**Results for sheets that contain selenium: minimum direct gap, layer spacing and interlayer binding energy**

Below are the minimum direct gap, layer spacing and interlayer binding energy of 12 sheets that contain selenium. None of these values is measured: each was calculated with r2SCAN+D3(BJ), using GPAW 26.7.0.

| crystal | form | minimum direct gap (eV) | layer spacing (Å) | binding energy of the two layers (J/m²) |
|---|---|---|---|---|
| Ga2TeSe | turned 180°, Te over a hollow | 1.4 | 8.245 | 0.24 |
| GaSe | turned 180°, Se over a hollow | 2.1 | 8.024 | 0.25 |
| SnSeS | turned 180°, S over S | 1.5 | 6.141 | 0.27 |
| In2SeS | parallel, S over a hollow | 1.7 | 8.318 | 0.25 |
| BiSbSe3 | turned 180°, Se over Sb | 0.7 | 9.813 | 0.31 |
| Bi2TeSe2 | turned 180°, Se over Te | 1.1 | 10.069 | 0.30 |
| GeSe2 | parallel, Se over Se | 0.7 | 6.749 | 0.19 |
| GaInSe2 | parallel, Se over Ga | 1.6 | 8.306 | 0.25 |
| Al2SeS | turned 180°, Se over S | 2.9 | 8.656 | 0.16 |
| HfSeS | parallel, Se over S | 1.9 | 6.649 | 0.21 |
| SnSe2 | turned 180°, Se over Se | 1.3 | 7.035 | 0.17 |
| Bi2Te2Se | parallel, Te over Se | 0.9 | 11.227 | 0.18 |

The 3 crystals that contain bismuth have a mean minimum direct gap of 0.9 eV, compared with 1.7 eV for the others. In this table there is no clear relation between the minimum direct gap and the layer spacing.